This table holds the formation energies of 11 crystals that contain tungsten. The numbers come from LDA calculations run in GPAW. No calculation is needed for the mean atomic mass. The formula gives it.

| crystal | formation energy (eV/atom) | mean atomic mass (u) |
|---|---|---|
| WAs2 (P6_222) | 0.3106 | 111.2 |
| TaNbW2Se8 (Cmmm) | -0.4206 | 106.1 |
| MnCo2Ni2W3 (Fmm2) | -0.0253 | 105.2 |
| WMoB (P3m1) | -0.1843 | 96.9 |
| TaCrWAsP2 (Cm) | -0.5014 | 92.3 |
| TaCo6W (Fm-3m) | -0.2570 | 89.8 |
| MnCoNiW (Fmmm) | -0.0448 | 89.1 |
| Ta2Nb5WC2N6 (I4mm) | -1.0894 | 69.9 |
| VWSi4 (F222) | -0.4248 | 57.9 |
| Ba4Cr2WMoO12 (I4/mmm) | -2.7919 | 56.3 |
| Ca2ZnWO6 (P2_1/c) | -2.8418 | 42.5 |

The formation energy is highest for WAs2 (0.3106 eV/atom) and lowest for Ca2ZnWO6 (-2.8418 eV/atom). As a rule, a higher mean atomic mass comes with a higher formation energy. There may be exceptions. The trend is not strict. For TaNbW2Se8 the mean atomic mass is 106.1 u, for MnCoNiW it is 89.1 u. So TaNbW2Se8 has the higher mean atomic mass. But the formation energy of TaNbW2Se8 (-0.4206 eV/atom) is lower than that of MnCoNiW (-0.0448 eV/atom). These calculations do not show whether all of these crystals can be made. Some exist only on paper.